### Calculated minimum direct gap and volume per atom for crystals of three elements

Below you find the minimum direct gap and volume per atom for 9 crystals of three elements. The numbers are calculated values. We used PBE in VASP 6.6.1. The mean atomic mass is not a calculated result. It follows from the formula.

```
crystal,structure,mean atomic mass (u),minimum direct gap (eV),volume per atom (Å³)
Ge2SnN4,Pm,46,0.858,13.99
Al2CO,P-6m2,20,1.755,10.69
TaNbN2,Imm2,75,0.652,10.94
Mg4Te3S,P-4m2,64,2.076,31.15
Ge4SnTe5,I4/mmm,105,0.210,28.45
CrFeO3,R32,31,0.429,9.92
MgCdTe2,Pmn2_1,98,1.351,35.41
MgZn2O3,P-3m1,34,1.703,10.00
NaNbN2,R-3m,36,1.311,12.10
```

The largest volume per atom belongs to MgCdTe2 (35.41 Å³). The smallest volume per atom belongs to CrFeO3 (9.92 Å³). Crystals with a higher mean atomic mass tend to have a larger volume per atom as well. TaNbN2 and Ge2SnN4 break the pattern. TaNbN2 has the higher mean atomic mass, at 75 u against 46 u. Its volume per atom, 10.94 Å³, is smaller than the 13.99 Å³ of Ge2SnN4. The mean volume per atom is 31.67 Å³ for the 3 crystals that contain tellurium. It is 11.27 Å³ for all the others.